Crystals that contain silver: c-axis product of resistivity and mean free path and maximum zone-centre phonon frequency without LO shift

The table covers 13 crystals that contain silver. Each row gives c-axis product of resistivity and mean free path and maximum zone-centre phonon frequency without LO shift as calculated with PBEsol, using GPAW.

| crystal | structure | c-axis product of resistivity and mean free path (×10⁻¹⁶ Ω m²) | max. phonon at Γ, no LO shift (cm⁻¹) |
|---|---|---|---|
| Cu2AgPt | P4mm | 11.0 | 238.36 |
| AlAg | WC type | 12.0 | 262.40 |
| NiCu2Ag | P4mm | 9.6 | 259.94 |
| ZrAlCuAg | P4mm | 9.3 | 289.33 |
| Li2Ag | P6/mmm | 9.1 | 408.85 |
| AlAg | I4_1/amd | 9.5 | 268.25 |
| Hf2Ag | I4/mmm | 18.4 | 163.61 |
| TiAg | P4/nmm | 19.4 | 304.73 |
| TiAlCuAg | P4mm | 10.8 | 309.71 |
| TaAlCuAg | P4mm | 21.8 | 323.48 |
| AlCu2Ag | P4mm | 8.6 | 276.84 |
| Al2CuAg | P3m1 | 12.0 | 334.97 |
| NbAlCuAg | P4mm | 23.0 | 327.06 |

The c-axis product of resistivity and mean free path tells you little about the maximum zone-centre phonon frequency without LO shift here. The two show no clear link in this table. The c-axis product of resistivity and mean free path is largest for NbAlCuAg, at 23.0 ×10⁻¹⁶ Ω m², and smallest for AlCu2Ag, at 8.6 ×10⁻¹⁶ Ω m².